The values below are minimum direct gaps of 13 crystals that contain zirconium, computed with PBE+D3(BJ) as implemented in VASP 6.6.1. The mean atomic mass is not a calculated result but follows from the formula.

```
crystal,structure,mean atomic mass (u),minimum direct gap (eV)
ZrHfSi2O8,Amm2,37.82,3.0
ZrTiN2Cl2,P2/m,39.67,1.6
ZrHfF8,P2,42.17,5.7
Zr2TiSnN4Cl4,Fmm2,45.57,1.3
Zr2BrN2Cl,R3m,54.30,2.1
ZrSn4Se2S8,P3m1,65.37,1.0
ZrHfS4,C2/m,66.33,0.7
ZrHfS4,P2/m,66.33,0.9
ZrSeS,P-3m1,67.42,1.1
ZrHf2SeS5,P3m1,76.39,1.0
ZrSn4Se10,P-3m1,90.38,0.7
ZrHf4Se8S2,P-3m1,100.07,1.1
ZrHf2Se6,R-3,102.45,1.0
```

As a tendency, mean atomic mass and minimum direct gap move in opposite directions across these crystals. The tendency does not hold for ZrHf4Se8S2 and ZrHfS4 (C2/m). With 100.07 u against 66.33 u, ZrHf4Se8S2 leads in mean atomic mass, while its minimum direct gap of 1.1 eV is larger than the 0.7 eV of ZrHfS4 (C2/m).

It is not clear from calculations of this kind whether all of these crystals can be made. Some are known only on paper.